## Calculated maximum atomic spin moment and density of states near the Fermi level of point defects in crystals that contain manganese

The maximum atomic spin moment and density of states near the Fermi level given here for 8 point defects in crystals that contain manganese were obtained by calculation, with LDA as the method and SIESTA as the code. Structural relaxation was carried out earlier with r2SCAN, and the relaxed structures served as input for these calculations.

```
crystal,crystal structure,defect,max. spin moment of an atom (μB),DOS within 0.4 eV of the Fermi level (states/eV per atom)
MnAl2FeRh4,P4/mmm,"Ag-doped, cell of 32 atoms",3.5,0.58
MnFe2Ni9,Cmmm,11.1% Ag,3.5,0.86
MnAlGe,P4/nmm,12.5% Si,2.1,0.59
Ti3Mn8Al,P3m1,"Mn vacancy (site 1 of 4), cell of 35 atoms",1.0,1.18
MnFeCo3Ni3,P4mm,16.7% Pd,2.7,1.35
Sc2MnPt9,P4/mmm,"H interstitial, cell of 25 atoms",3.7,0.66
MnPt3,Cu3Au type,"Al-doped, cell of 32 atoms",3.8,0.82
MnB2,P6/mmm,"Cu-doped, cell of 24 atoms",2.4,0.36
```

Within this set of crystals, the maximum atomic spin moment does not depend on the density of states near the Fermi level in any evident manner. Of the crystals in the table, MnFeCo3Ni3 with 16.7% Pd has the highest density of states near the Fermi level, at 1.35 states/eV per atom, and Cu-doped MnB2 the lowest density of states near the Fermi level, at 0.36 states/eV per atom.